**Ionisation energy, minimum direct gap and surface energy of films with (11-20) faces from calculation**

Calculations with r2SCAN in the unnamed code supply the ionisation energy, minimum direct gap and surface energy of the 7 films with (11-20) faces gathered in the following table.

| crystal | crystal structure | film | ionisation energy (eV) | minimum direct gap (eV) | surface energy (J/m²) |
|---|---|---|---|---|---|
| NaCoO2(11-20) | R-3m | 8.7 Å | 3.65 | 0.545 | 2.05 |
| YAlInN3(11-20) | P3m1 | 9.7 Å | 3.86 | 0.831 | 1.59 |
| Pb5Te3Se2(11-20) | R-3m | 8.9 Å | 4.90 | 1.317 | 0.27 |
| Cd4TeS3(11-20) | R-3m | 7.8 Å | 5.25 | 0.625 | 0.51 |
| GaAlN2(11-20) | P3m1 | 9.5 Å | 5.98 | 2.794 | 2.21 |
| Zn2BeTeSe2(11-20) | P3m1 | 4.0 Å | 6.04 | 3.188 | 0.33 |
| Al2O3(11-20) | R-3 | 7.2 Å | 7.56 | 4.340 | 1.95 |

At the top of the range in minimum direct gap stands Al2O3(11-20) with 4.340 eV, while NaCoO2(11-20), with 0.545 eV, sits at the bottom. Where the ionisation energy is higher, the minimum direct gap is usually larger too. One exception is Cd4TeS3(11-20): its ionisation energy is higher than that of YAlInN3(11-20) (5.25 eV against 3.86 eV), yet its minimum direct gap, 0.625 eV, is smaller than that of YAlInN3(11-20), 0.831 eV.